Values of work function and density of states near the Fermi level across films that contain molybdenum

What follows are 10 films that contain molybdenum with their work function and density of states near the Fermi level. Every value comes from our own optB88-vdW calculations in CP2K. Keep in mind that the geometries were taken from an r2SCAN relaxation done beforehand.

| crystal | crystal structure | film | work function (eV) | DOS within 0.2 eV of the Fermi level (states/eV per atom) |
|---|---|---|---|---|
| NbMo3(0001) | R-3m | 5.5 Å | 4.150 | 1.13 |
| RuMo(11-20) | WC type | 5.5 Å | 4.432 | 1.12 |
| WMo2(110) | I4/mmm | 4.4 Å | 4.803 | 0.96 |
| W5Mo(010) | Cmmm | 6.7 Å | 5.079 | 0.95 |
| Ti3MoN2(010) | Imm2 | 6.2 Å | 3.589 | 0.91 |
| TiMoN(110) | I4_1md | 7.4 Å | 3.737 | 0.89 |
| Nb2Mo3(110) | C2/m | 12.7 Å | 4.254 | 0.81 |
| WMoSi4(110) | P4/mmm | 6.8 Å | 4.535 | 0.62 |
| HfMo2Si6(001) | C222 | 6.5 Å | 4.456 | 0.54 |
| HfNb2MoC4(010) | C2/m | 6.3 Å | 4.221 | 0.44 |

No crystal in the table has a density of states near the Fermi level above that of NbMo3(0001) (1.13 states/eV per atom) or below that of HfNb2MoC4(010) (0.44 states/eV per atom). As far as this table goes, the work function and the density of states near the Fermi level are not related in any obvious way.